## Calculated electron affinity, band gap, ionisation energy and mean nearest-neighbour distance for films with (100) faces that contain oxygen

This table holds electron affinity, band gap, ionisation energy and mean nearest-neighbour distance for 7 films with (100) faces that contain oxygen, each obtained from PBEsol calculations run in VASP 6.6.1.

| crystal | crystal structure | film | electron affinity (eV) | band gap (eV) | ionisation energy (eV) | mean nearest-neighbour distance (Å) |
|---|---|---|---|---|---|---|
| SnSiO4(100) | I-4 | 7.9 Å | 5.412 | 3.0 | 8.424 | 1.6844 |
| Sr2HfSnO6(100) | I4/m | 5.7 Å | 2.490 | 2.9 | 5.437 | 2.0783 |
| HfTiO4(100) | Pmn2_1 | 7.8 Å | 3.511 | 3.9 | 7.426 | 1.8452 |
| MgGeO3(100) | C2/m | 5.3 Å | 4.643 | 1.9 | 6.511 | 1.8617 |
| NbAlO4(100) | C2/m | 5.8 Å | 3.900 | 3.7 | 7.581 | 1.8404 |
| Sr2ZrHfO6(100) | I4/m | 11.5 Å | 2.135 | 3.9 | 6.028 | 2.1134 |
| Sr2ZrTiO6(100) | I4/m | 11.2 Å | 3.174 | 3.0 | 6.171 | 2.0453 |

Where the mean nearest-neighbour distance is larger, the electron affinity is usually smaller. Compare MgGeO3(100) with HfTiO4(100): mean nearest-neighbour distance 1.8617 Å and 1.8452 Å, electron affinity 4.643 eV and 3.511 eV. Here the larger mean nearest-neighbour distance comes with the larger electron affinity. The electron affinity is largest for SnSiO4(100) at 5.412 eV and smallest for Sr2ZrHfO6(100) at 2.135 eV. Mean electron affinity: 2.600 eV for the 3 entries that contain strontium, 4.367 eV for the rest.